I calculated the volume per atom and net spin moment per atom of 9 crystals of space group Cm with PBE, using VASP, and collect the results in the table below. The mean atomic mass follows from the formula and does not depend on the calculations.

```
crystal	volume per atom (Å³)	net moment per atom (μB)	mean atomic mass (u)
Co2Ni3Cu	11.07	0.9	59.58
GdSc3O6	14.38	0.7	38.81
V3Pd2RuAs3	15.22	0.3	76.83
BaSrZrRuO6	13.83	0.2	51.32
Cr8Si13Ge	12.89	0.1	38.80
La2In11Ni15	16.67	0.0	86.47
Mn2CuAuSb2	20.55	0.0	102.32
Lu3Ga10Ni	18.25	0.0	91.49
Y3Ga8Ni3	17.60	0.0	71.47
```

The net spin moment per atom and the volume per atom broadly run against each other in this table. A larger net spin moment per atom usually comes with a smaller volume per atom. I find a departure from this tendency in GdSc3O6 and Cr8Si13Ge. The net spin moment per atom is 0.7 μB for GdSc3O6 and 0.1 μB for Cr8Si13Ge, so it is larger for GdSc3O6, yet the volume per atom of GdSc3O6, 14.38 Å³, is larger than the 12.89 Å³ of Cr8Si13Ge. The densities obtained with PBE are expected to be slightly below measured values, because PBE usually gives slightly larger volumes.